The outward shift of the neighbours and maximum shift of a host atom of point defects in crystals that contain germanium

Here I collect 8 point defects in crystals that contain germanium and give their outward shift of the neighbours and maximum shift of a host atom, each calculated with LDA using GPAW.

```json
[
  {"crystal": "Si5GeN8", "crystal structure": "Pm", "defect": "Si vacancy (site 4 of 5), cell of 27 atoms", "mean outward shift of neighbours (Å)": 0.4, "max. shift of a host atom (Å)": 0.84},
  {"crystal": "SiGe9", "crystal structure": "R3m", "defect": "Ge vacancy (site 7 of 9), cell of 29 atoms", "mean outward shift of neighbours (Å)": -0.4, "max. shift of a host atom (Å)": 0.51},
  {"crystal": "Si2Ge5C", "crystal structure": "P3m1", "defect": "C-on-Si antisite (next to 4 Ge), −0.5% biaxial strain in the (0001) plane, cell of 32 atoms", "mean outward shift of neighbours (Å)": -0.3, "max. shift of a host atom (Å)": 0.36},
  {"crystal": "GeC7", "crystal structure": "P-43m", "defect": "C vacancy (next to 4 C), cell of 31 atoms", "mean outward shift of neighbours (Å)": 0.0, "max. shift of a host atom (Å)": 0.29},
  {"crystal": "Si3Ge2C", "crystal structure": "P3m1", "defect": "Ge-on-Si antisite (next to 3 C and 1 Ge), cell of 24 atoms", "mean outward shift of neighbours (Å)": 0.1, "max. shift of a host atom (Å)": 0.18},
  {"crystal": "Nb3Ge", "crystal structure": "Pm-3n", "defect": "Nb vacancy, cell of 31 atoms", "mean outward shift of neighbours (Å)": 0.0, "max. shift of a host atom (Å)": 0.17},
  {"crystal": "Si5Ge4Sn3", "crystal structure": "P3m1", "defect": "Ge-on-Sn antisite (site 3 of 3), cell of 36 atoms", "mean outward shift of neighbours (Å)": -0.1, "max. shift of a host atom (Å)": 0.14},
  {"crystal": "SiGe7Sn4", "crystal structure": "P3m1", "defect": "Si-on-Ge antisite (site 7 of 7), cell of 36 atoms", "mean outward shift of neighbours (Å)": 0.0, "max. shift of a host atom (Å)": 0.03}
]
```

I find the largest maximum shift of a host atom for the Si vacancy in Si5GeN8, 0.84 Å, and the smallest for the Si-on-Ge antisite in SiGe7Sn4, 0.03 Å. The maximum shift of a host atom and the outward shift of the neighbours do not appear to be related in any clear way here.